**Table: density, minimum direct gap, effective hole mass and effective electron mass, crystals that contain titanium**

The table lists density, minimum direct gap, effective hole mass and effective electron mass for 7 crystals that contain titanium, all calculated with r2SCAN in VASP 6.6.1.

| crystal | structure | density (g/cm³) | minimum direct gap (eV) | hole mass (mₑ) | electron mass (mₑ) |
|---|---|---|---|---|---|
| Hf3TiO8 | I-42m | 9.1 | 3.975 | 1.6 | 2.986 |
| HfTiO4 | C2/m | 6.1 | 3.829 | 3.3 | 3.214 |
| MgTiO3 | R3m | 3.4 | 3.716 | 1.5 | 0.474 |
| NaTi2BiO6 | R3 | 6.0 | 3.126 | 2.3 | 1.463 |
| CaTiN2 | P3m1 | 3.8 | 2.338 | 0.7 | 2.167 |
| HfTi2SiO8 | Immm | 5.8 | 2.308 | 1.7 | 1.242 |
| TiSn3Se4S4 | Cm | 4.7 | 0.456 | 0.8 | 0.491 |

In crystals whose density is higher, the effective electron mass is mostly larger. Compare HfTi2SiO8 with CaTiN2: HfTi2SiO8 has the higher density (5.8 g/cm³ against 3.8 g/cm³) but the smaller effective electron mass (1.242 mₑ against 2.167 mₑ). HfTiO4 and NaTi2BiO6 have nearly the same density (6.1 g/cm³ and 6.0 g/cm³) but clearly different effective electron masses (3.214 mₑ and 1.463 mₑ). Hf3TiO8 has the highest density, at 9.1 g/cm³. MgTiO3 has the lowest, at 3.4 g/cm³.